Calculations with PBE, performed in CP2K, provide the net spin moments per atom of 8 crystals of two elements, which are shown in the table. All structures had first been relaxed using PBEsol, and these calculations start from the relaxed geometries. The column for mean atomic mass comes from the chemical formula alone and not from the calculations.

| crystal | mean atomic mass (u) | net moment per atom (μB) |
|---|---|---|
| Co2B (I4/mcm) | 42.9 | 0.713 |
| FeNi (Fmmm) | 57.3 | 1.609 |
| TiAs (P6_3/mmc) | 61.4 | 0.166 |
| MnSe (Cmc2_1) | 67.0 | 0.000 |
| ZrMn2 (P6_3/mmc) | 67.0 | 0.450 |
| FeGe2 (I4/mcm) | 67.0 | 0.000 |
| FeMo (Cmmm) | 75.9 | 0.000 |
| CoRh (P4/mmm) | 80.9 | 0.000 |

Crystals with a larger net spin moment per atom tend to have a lower mean atomic mass, although the relation is not strict. The comparison of FeNi with Co2B runs against this pattern. Although FeNi has a larger net spin moment per atom (1.609 μB versus 0.713 μB), its mean atomic mass of 57.3 u is higher than that of Co2B (42.9 u).